Each row holds one of 18 crystals of three elements, together with its mean nearest-neighbour distance and formation energy. The values come from rev-vdW-DF2 calculations run in Quantum ESPRESSO.

```
crystal    structure  mean nearest-neighbour distance (Å)  formation energy (eV/atom)
GePb4C3          R3m                                2.366                       1.251
Si4GeC3         P3m1                                1.957                       0.027
BaGeCl4       P4/nmm                                2.719                      -1.838
Mo2SeS3         P3m1                                2.433                      -0.943
NaSn2As2        R-3m                                2.777                      -0.273
Si2GeC         P-6m2                                2.093                       1.218
AlB5N6          Amm2                                1.477                      -1.080
Ge2As2Te5       P3m1                                2.871                      -0.052
Ga2BN3          Amm2                                1.589                      -0.534
WBiF           P-6m2                                2.643                       0.029
Sb2Te2Se3       C2/m                                2.757                      -0.050
In4SnC2          R3m                                2.496                       0.717
NbW3S8         P-6m2                                2.431                      -1.016
Ge3PbSe4      I4/mmm                                2.831                      -0.288
ReMoTe4        P-6m2                                2.726                      -0.001
Pb2SeS          Amm2                                2.770                      -0.574
B6PN5          P-62m                                1.500                      -0.883
WTeS           P-3m1                                2.538                      -0.411
```

At the top end of the mean nearest-neighbour distance range stands Ge2As2Te5 with 2.871 Å. The bottom end is AlB5N6 with 1.477 Å. Knowing the mean nearest-neighbour distance of a crystal here says little about its formation energy. With mean nearest-neighbour distance values of 2.719 Å and 2.726 Å, BaGeCl4 and ReMoTe4 are almost alike in this respect. Their formation energy, however, differs clearly, at -1.838 eV/atom and -0.001 eV/atom.